For this table we took 10 crystals of three elements and ran PET-OMat-S calculations in UPET 0.3.1 to get their mean nearest-neighbour distance, minimum optical phonon frequency and maximum zone-centre phonon frequency without LO shift.

<table>
<tr><th>crystal</th><th>mean nearest-neighbour distance (Å)</th><th>min. optical phonon at Γ (cm⁻¹)</th><th>max. phonon at Γ, no LO shift (cm⁻¹)</th></tr>
<tr><td>Y3MnO6 (P-62m)</td><td>2.072</td><td>-158.19</td><td>561.71</td></tr>
<tr><td>SnBi2Se4 (I-4m2)</td><td>2.931</td><td>-79.03</td><td>135.50</td></tr>
<tr><td>Al5Cu4Rh3 (Cmm2)</td><td>2.442</td><td>-64.60</td><td>377.55</td></tr>
<tr><td>TiNi4Ge3 (Im-3m)</td><td>2.562</td><td>-52.33</td><td>242.36</td></tr>
<tr><td>Co2AgPd (P2/m)</td><td>2.694</td><td>-36.35</td><td>256.25</td></tr>
<tr><td>YGaP2 (P3m1)</td><td>2.479</td><td>23.60</td><td>332.20</td></tr>
<tr><td>MnCoSb4 (P2/m)</td><td>2.577</td><td>76.68</td><td>277.86</td></tr>
<tr><td>Fe3CoNi2 (Pmmm)</td><td>2.507</td><td>80.14</td><td>285.88</td></tr>
<tr><td>MnZnPd2 (Pmmm)</td><td>2.688</td><td>109.75</td><td>212.31</td></tr>
<tr><td>SmNi2Si3 (P6/mmm)</td><td>2.507</td><td>125.74</td><td>420.79</td></tr>
</table>

The minimum optical phonon frequencies and mean nearest-neighbour distances in the table did not line up in any clear way. As we went through the phonon table, we read each negative frequency as an imaginary one. That pointed to a structure that was not stable in this form.